**Density, density of states near the Fermi level and mean nearest-neighbour distance for a set of crystals of space group P-62m**

Listed: density, density of states near the Fermi level and mean nearest-neighbour distance of 12 crystals of space group P-62m, computed with PBE in VASP. The mean atomic mass column is fixed by composition and is not a result of the calculations.

| crystal | density (g/cm³) | mean atomic mass (u) | DOS within 0.2 eV of the Fermi level (states/eV per atom) | mean nearest-neighbour distance (Å) |
|---|---|---|---|---|
| Cs3NbAl2Ge3 | 3.977 | 84.83 | 0.9 | 3.034 |
| LaZnNi | 7.231 | 87.66 | 0.7 | 2.771 |
| Zr6NiTe2 | 7.446 | 95.69 | 0.6 | 2.826 |
| LaHf3Bi5 | 7.781 | 191.03 | 0.5 | 2.884 |
| YGaSn | 6.468 | 92.45 | 0.4 | 2.821 |
| Mg2Zn | 3.206 | 38.00 | 0.4 | 2.963 |
| Ti3P2S3 | 3.701 | 37.72 | 0.3 | 2.443 |
| PdPtGe | 13.176 | 124.71 | 0.2 | 2.538 |
| TiReGe | 11.130 | 102.24 | 0.2 | 2.566 |
| Zr3P2S3 | 4.494 | 53.98 | 0.2 | 2.585 |
| NbN | 7.694 | 53.46 | 0.1 | 2.089 |
| Hf3P2S3 | 7.410 | 86.70 | 0.1 | 2.563 |

A steady fall in density of states near the Fermi level is seen as one element moves down its group: Ti3P2S3 0.3 states/eV per atom, Zr3P2S3 0.2 states/eV per atom, Hf3P2S3 0.1 states/eV per atom. A higher density of states near the Fermi level mostly goes with a larger mean nearest-neighbour distance here. Compare LaZnNi (density of states near the Fermi level 0.7 states/eV per atom, mean nearest-neighbour distance 2.771 Å) with Mg2Zn (density of states near the Fermi level 0.4 states/eV per atom, mean nearest-neighbour distance 2.963 Å). LaZnNi has the higher density of states near the Fermi level, yet the smaller mean nearest-neighbour distance. Another exception is given by Ti3P2S3 and TiReGe. The density of states near the Fermi level of Ti3P2S3 is higher, at 0.3 states/eV per atom against 0.2 states/eV per atom, but its mean nearest-neighbour distance of 2.443 Å is smaller than that of TiReGe, which is 2.566 Å. The mean density of states near the Fermi level is 0.2 states/eV per atom for the 3 crystals that contain phosphorus and 0.4 states/eV per atom for all others.